## Maximum atomic spin moment and outward shift of the neighbours for point defects in crystals that contain niobium

I calculated the maximum atomic spin moment and outward shift of the neighbours for 10 point defects in crystals that contain niobium with PBE, using VASP 6.6.1, and list the results below.

```
crystal    crystal structure                                              defect  max. spin moment of an atom (μB)  mean outward shift of neighbours (Å)
Lu2TaNbO8                 P2          Lu vacancy (site 2 of 2), cell of 23 atoms                              0.43                                   0.2
LiNbMnO4              P4_322                        Mn vacancy, cell of 27 atoms                              4.33                                   0.1
LiNbO3                   R3c                        Li vacancy, cell of 39 atoms                              0.09                                   0.1
Nb2VN3                 P-6m2                         V vacancy, cell of 23 atoms                              0.42                                   0.1
Li2NbSbO6                 R3                 Li-on-Nb antisite, cell of 40 atoms                              0.54                                   0.1
ZrNbFe4                F-43m                 Nb-on-Fe antisite, cell of 24 atoms                              1.68                                   0.1
NbFeO4                  Cmmm                 Fe-on-Nb antisite, cell of 36 atoms                              3.91                                   0.1
NbVO5                     Cm  O vacancy (next to 2 Nb and 1 V), cell of 27 atoms                              0.89                                   0.0
NbCrN                 P4/nmm                 Cr-on-Nb antisite, cell of 24 atoms                              2.08                                  -0.1
Li2TaNbO6                 R3   Ta-on-Li antisite (site 1 of 2), cell of 40 atoms                              0.32                                  -0.1
```

Of all entries, the Mn vacancy in LiNbMnO4 shows the largest maximum atomic spin moment (4.33 μB) and the Li vacancy in LiNbO3 the smallest (0.09 μB). In this set, knowing the outward shift of the neighbours of a crystal tells little about its maximum atomic spin moment.